### Table of effective hole mass and volume per atom for a set of crystals that contain magnesium

The table below lists the effective hole mass and volume per atom of 16 crystals that contain magnesium, as calculated with WC in SIESTA.

| crystal | structure | hole mass (mₑ) | volume per atom (Å³) |
|---|---|---|---|
| MgZnCd2O4 | P-4m2 | 0.32 | 14.00 |
| MgCd3S4 | Amm2 | 0.43 | 24.46 |
| MgHgO2 | R-3m | 1.30 | 13.42 |
| MgZn3O4 | Pm | 0.63 | 11.89 |
| Mg2Cd3Te5 | R3m | 0.25 | 34.20 |
| MgS | P6_3mc | 0.73 | 23.12 |
| CaMg2Sb2 | P-3m1 | 0.20 | 28.14 |
| Mg3HgTe2S2 | P3m1 | 0.26 | 28.23 |
| MgZnCdSe3 | P3m1 | 0.29 | 25.96 |
| Mg3CdSeS3 | R3m | 0.57 | 24.25 |
| MgHgSi2S6 | R3 | 0.63 | 18.69 |
| Mg2Ge5SnO8 | Pm | 0.91 | 13.71 |
| MgCd3Se4 | Amm2 | 0.27 | 27.97 |
| CaMgHN | I-4m2 | 0.99 | 13.22 |
| MgS3 | P-42_1m | 0.62 | 21.72 |
| MgZn2Cd2S5 | R3m | 0.45 | 22.38 |

In general, the larger the volume per atom, the smaller the effective hole mass, with some exceptions. The comparison of MgS with MgZnCd2O4 runs against this tendency. Although the volume per atom of MgS is larger, at 23.12 Å³ compared with 14.00 Å³, its effective hole mass of 0.73 mₑ is larger than the 0.32 mₑ of MgZnCd2O4. The tendency is not followed by Mg2Ge5SnO8 and MgZn3O4 either. For Mg2Ge5SnO8 the volume per atom is 13.71 Å³ and for MgZn3O4 it is 11.89 Å³, so that Mg2Ge5SnO8 has the larger volume per atom. Its effective hole mass, however, is larger: 0.91 mₑ for Mg2Ge5SnO8 against 0.63 mₑ for MgZn3O4. Among all entries, the volume per atom is largest for Mg2Cd3Te5, with 34.20 Å³, and smallest for MgZn3O4, with 11.89 Å³.